**Crystals of four elements, calculated minimum optical phonon frequency, volume per atom and formation energy**

Below are the minimum optical phonon frequency, volume per atom and formation energy of 9 crystals of four elements, as calculated using MACE-MPA-0 in MACE 0.3.16.

| crystal | structure | min. optical phonon at Γ (cm⁻¹) | volume per atom (Å³) | formation energy (eV/atom) |
|---|---|---|---|---|
| Zr2HfGe2O10 | R-3m | -114 | 10.48 | -2.5807 |
| SiSnPbO6 | P2 | -102 | 19.96 | -1.6172 |
| ZnCuSn4O10 | Amm2 | -34 | 13.57 | -1.5549 |
| RbLaAu4O8 | I-4 | 86 | 15.12 | -1.0843 |
| LaAgBiSb | P4/nmm | 41 | 27.92 | -0.7075 |
| HfTa2V2C5 | Imm2 | 102 | 10.64 | -0.6273 |
| ZnHgSeS | P3m1 | 37 | 25.19 | -0.4281 |
| Al2FeCoAs2 | R-3m | 102 | 15.06 | -0.2709 |
| LiAgB2C2 | P-3m1 | -79 | 9.13 | -0.0077 |

For this set of crystals, knowing the volume per atom gives little guide to the minimum optical phonon frequency. Zr2HfGe2O10 and HfTa2V2C5 have nearly the same volume per atom (10.48 Å³ and 10.64 Å³) but clearly different minimum optical phonon frequencies (-114 cm⁻¹ and 102 cm⁻¹). The largest volume per atom belongs to LaAgBiSb (27.92 Å³) and the smallest to LiAgB2C2 (9.13 Å³). Negative entries in the phonon frequency table should be read as imaginary frequencies. They indicate that the structure is unstable as given. It should be borne in mind that some of these crystals exist only on paper, and the calculations do not establish whether all of them can be made.